## A survey of change in volume per atom and distance to the site's neighbours in oxygen-doped crystals that contain nitrogen

For 8 oxygen-doped crystals that contain nitrogen, we collect here the change in volume per atom and distance to the site's neighbours as calculated with PBE+D3(BJ) using VASP 6.6.1.

\begin{tabular}{lrrrr}
\hline
crystal & crystal structure & defect & change in volume (\%) & mean distance to neighbours (Å) \\
\hline
AsPN2F4 & Cm & O-doped, cell of 24 atoms & 2.373 & 1.84 \\
AlN & rock salt & O-doped, cell of 32 atoms & 2.112 & 2.09 \\
Ge3N4 & P6\_3/m & O-doped, cell of 28 atoms & 2.050 & 1.95 \\
Si3N4 & P6\_3/m & O-doped, cell of 28 atoms & 0.728 & 1.80 \\
InAlN2 & P3m1 & O-doped, cell of 48 atoms & 0.643 & 2.27 \\
B3PN2 & R32 & O-doped, cell of 36 atoms & -0.396 & 1.47 \\
ZrNCl & R-3m & O-doped, cell of 24 atoms & -0.915 & 2.40 \\
GaBPN & P-6m2 & O-doped, cell of 36 atoms & -3.554 & 1.91 \\
\hline
\end{tabular}

At one end of the range sits O-doped ZrNCl, with a distance to the site's neighbours of 2.40 Å. At the other end is O-doped B3PN2, with 1.47 Å. No obvious connection between the change in volume per atom and the distance to the site's neighbours emerges from these values. Of the crystals in the table, 3 contain phosphorus. Their mean distance to the site's neighbours is 1.74 Å, against 2.10 Å for the others.